Calculated volume per atom and degree of spin polarisation near the Fermi level of crystals that contain tellurium

The table lists the volume per atom and degree of spin polarisation near the Fermi level of 14 crystals that contain tellurium, calculated with rVV10 in the unnamed plane-wave code.

```
crystal             volume per atom (Å³)  degree of spin polarisation (%)
Re2TeSe2S (P3m1)                   21.52                            16.65
ZrVTe2S2 (P-6m2)                   22.98                            30.78
TaReTeSe3 (P3m1)                   23.08                            10.68
TaFeTe2Se2 (P-6m2)                 23.70                             6.76
NbFeTe2Se2 (P-6m2)                 23.92                            13.09
ReWTe2Se2 (P3m1)                   24.03                            37.91
TaMnTe2Se2 (P-6m2)                 24.45                            16.46
TaCrTe2Se2 (P-6m2)                 24.67                            39.06
VTe2 (P6_3/mmc)                    26.64                            41.42
MnGeTe3 (R-3)                      28.48                            53.34
V2Sn2Te5 (P-3m1)                   29.52                            91.71
MgTiSnTe4 (R3m)                    30.50                            55.33
TiZnSnTe4 (R3m)                    30.52                            54.10
TiCdSnTe4 (R3m)                    30.99                            58.36
```

Values of the degree of spin polarisation near the Fermi level range from 6.76 % for TaFeTe2Se2 to 91.71 % for V2Sn2Te5. Crystals with a higher degree of spin polarisation near the Fermi level tend to have a larger volume per atom as well, though not without exceptions.

An exception is seen for Re2TeSe2S and TaFeTe2Se2: Re2TeSe2S has the higher degree of spin polarisation near the Fermi level of the two (16.65 % against 6.76 %), yet its volume per atom is smaller (21.52 Å³ against 23.70 Å³). The tendency is also broken by ZrVTe2S2 and NbFeTe2Se2: the degree of spin polarisation near the Fermi level is higher for ZrVTe2S2 (30.78 %) than for NbFeTe2Se2 (13.09 %), yet the volume per atom of ZrVTe2S2, 22.98 Å³, is smaller than the 23.92 Å³ found for NbFeTe2Se2. Averaged over the 4 crystals that contain tin, the degree of spin polarisation near the Fermi level is 64.88 %. For the remaining crystals the average is 26.62 %.